The minimum direct gap, ionisation energy, electron affinity and surface energy in this table came from r2SCAN calculations run in GPAW 26.7.0, one for each of the 11 films with (010) faces.

| crystal | crystal structure | film | minimum direct gap (eV) | ionisation energy (eV) | electron affinity (eV) | surface energy (J/m²) |
|---|---|---|---|---|---|---|
| Si2SnN4(010) | P2_1/m | 4.6 Å | 0.3 | 5.9 | 5.622 | 2.37 |
| OsP2(010) | Pnnm | 11.8 Å | 0.8 | 5.6 | 4.798 | 1.98 |
| Al2PN(010) | Cm | 5.2 Å | 2.4 | 5.7 | 3.579 | 1.28 |
| TiGeO4(010) | Cmmm | 9.6 Å | 1.2 | 7.8 | 6.614 | 1.28 |
| SnSiO4(010) | P2_12_12 | 7.4 Å | 2.4 | 7.3 | 4.998 | 1.19 |
| HfSiO4(010) | Cmmm | 6.6 Å | 2.7 | 7.6 | 4.849 | 1.15 |
| Ta2O5(010) | Pmmn | 13.0 Å | 2.5 | 5.9 | 4.420 | 0.83 |
| TaNbO5(010) | P2_1/m | 5.7 Å | 2.9 | 6.4 | 3.703 | 0.78 |
| Zn2BeSeS2(010) | Imm2 | 16.7 Å | 3.2 | 6.1 | 2.882 | 0.58 |
| Cd3SeS2(010) | Imm2 | 18.8 Å | 1.5 | 6.0 | 4.513 | 0.46 |
| LiInSe2(010) | Pna2_1 | 4.2 Å | 2.7 | 6.4 | 3.734 | 0.40 |

There was a rough trend the other way round: a higher surface energy tended to come with a smaller minimum direct gap. One exception was HfSiO4(010) against Cd3SeS2(010). HfSiO4(010) had the higher surface energy (1.15 J/m² against 0.46 J/m²), yet its minimum direct gap was larger, 2.7 eV against 1.5 eV. The highest surface energy in the table belonged to Si2SnN4(010) (2.37 J/m²), and the lowest surface energy belonged to LiInSe2(010) (0.40 J/m²).